**Table of outward shift of the neighbours and maximum shift of a host atom for point defects in crystals that contain aluminium**

Calculations with PBEsol, performed in the unnamed plane-wave code, provide the outward shift of the neighbours and maximum shift of a host atom of 9 point defects in crystals that contain aluminium, which are shown in the table.

| crystal | crystal structure | defect | mean outward shift of neighbours (Å) | max. shift of a host atom (Å) |
|---|---|---|---|---|
| Al3In5P8 | R3m | In vacancy (site 3 of 5), cell of 47 atoms | −0.4 | 0.41 |
| Al2In2P3N | P3m1 | N-on-P antisite (next to 4 Al), cell of 32 atoms | −0.3 | 0.37 |
| Al2GaIn3N6 | Cm | Al-on-In antisite (site 1 of 2), cell of 36 atoms | −0.2 | 0.23 |
| Al2GaAs3 | P3m1 | Al vacancy (site 1 of 2), +1% biaxial strain in the (0001) plane, cell of 53 atoms | −0.2 | 0.34 |
| AlCo | CsCl type | Co vacancy, cell of 31 atoms | −0.1 | 0.06 |
| Al3Ru4Mo | I4/mmm | Mo vacancy, cell of 31 atoms | 0.0 | 0.09 |
| Al3CoRu2 | Cmmm | Ru vacancy, cell of 23 atoms | 0.0 | 0.04 |
| TiV3Al2C2 | P3m1 | Al-on-Ti antisite, cell of 32 atoms | 0.0 | 0.02 |
| Al3InSbAs2P | Amm2 | In-on-Al antisite (next to 2 As, 2 P and 2 Sb), cell of 32 atoms | 0.1 | 0.17 |

The outward shift of the neighbours ranges from −0.4 Å for the In vacancy in Al3In5P8 to 0.1 Å for the In-on-Al antisite in Al3InSbAs2P. A larger outward shift of the neighbours usually goes together with a smaller maximum shift of a host atom in this table. Not every pair follows this rule. With 0.1 Å against −0.1 Å, the In-on-Al antisite in Al3InSbAs2P has a larger outward shift of the neighbours than the Co vacancy in AlCo, but its maximum shift of a host atom is larger: 0.17 Å compared with 0.06 Å. The mean outward shift of the neighbours is −0.2 Å among the 4 crystals that contain indium and −0.1 Å among those that do not.